### Computed change in volume per atom and distance to the site's neighbours across point defects in crystals that contain arsenic

For 13 point defects in crystals that contain arsenic, the change in volume per atom and distance to the site's neighbours were calculated with PET-MAD-S 1.6 using UPET, and the table gives the results.

```
crystal       crystal structure                      defect  change in volume (%)  mean distance to neighbours (Å)
CdSiAs2                   I-42d  Cu-doped, cell of 32 atoms                 −1.96                            2.430
Ga2In2Sb3As                 R3m  Si-doped, cell of 32 atoms                 −1.34                            2.618
Cu3AsS4                   I-42m  Si-doped, cell of 32 atoms                 −1.17                            2.153
AlIn3As3P                   R3m                    8.33% Mg                 −0.45                            2.538
Al5GaAsP5                    Cm                       20% S                 −0.24                            2.417
Al3Ga3Sb4As2                 Cm                    12.5% Sn                  0.11                            2.589
ScIrAs                    P-62m                     16.7% S                  0.38                            2.634
In2SbAs                    P4mm  Se-doped, cell of 32 atoms                  0.38                            2.440
Al7GaSb4As4                  Cm                    7.14% Cd                  0.88                            2.679
AlIn2SbAs2                 Imm2  Pb-doped, cell of 30 atoms                  1.11                            2.733
ZnSnAs2                     R3m                    12.5% Se                  1.50                            2.594
AlGaInAs3                  Imm2                    16.7% Se                  2.05                            2.641
Li4Zn4As3P                P-43m  Cd-doped, cell of 24 atoms                  2.65                            2.638
```

The distance to the site's neighbours ranges from 2.153 Å for Si-doped Cu3AsS4 to 2.733 Å for Pb-doped AlIn2SbAs2. Crystals with a larger change in volume per atom mostly have a larger distance to the site's neighbours as well. Compare Se-doped In2SbAs with Si-doped Ga2In2Sb3As: the change in volume per atom is 0.38 % against −1.34 %, while the distance to the site's neighbours is 2.440 Å against 2.618 Å, so Se-doped In2SbAs has the smaller distance to the site's neighbours despite the larger change in volume per atom. Cd-doped Li4Zn4As3P and Pb-doped AlIn2SbAs2 form a further exception. The change in volume per atom of Cd-doped Li4Zn4As3P, 2.65 %, is larger than the 1.11 % of Pb-doped AlIn2SbAs2, but its distance to the site's neighbours, 2.638 Å, is smaller than the 2.733 Å of Pb-doped AlIn2SbAs2.